This entry covers 9 sheets that contain zirconium. Their energy above the bulk and ionisation energy come from r2SCAN+D3(BJ) calculations run in GPAW 26.7.0.

```
crystal            form  energy above the bulk (J/m²)  ionisation energy (eV)
ZrHf4Se10      2 layers                          0.35                   5.891
ZrS3       single layer                          0.36                   6.288
ZrHfS4         3 layers                          0.34                   6.734
ZrSn3Se8       2 layers                          0.33                   6.375
Zr2Hf3S10  single layer                          0.33                   6.748
Zr2HfSe6       3 layers                          0.36                   5.933
ZrHfSn2S8      2 layers                          0.31                   6.959
ZrHfSe4    single layer                          0.34                   5.935
ZrSnS4         3 layers                          0.32                   6.905
```

For the 3 crystals that contain tin, the mean energy above the bulk is 0.32 J/m², while the other crystals average 0.35 J/m². A higher energy above the bulk tends to come with a lower ionisation energy in this table. ZrS3 and ZrHf4Se10 go against this: ZrS3 has an energy above the bulk of 0.36 J/m² and ZrHf4Se10 one of 0.35 J/m², but the ionisation energy is 6.288 eV for ZrS3 and 5.891 eV for ZrHf4Se10, so that of ZrS3 is higher.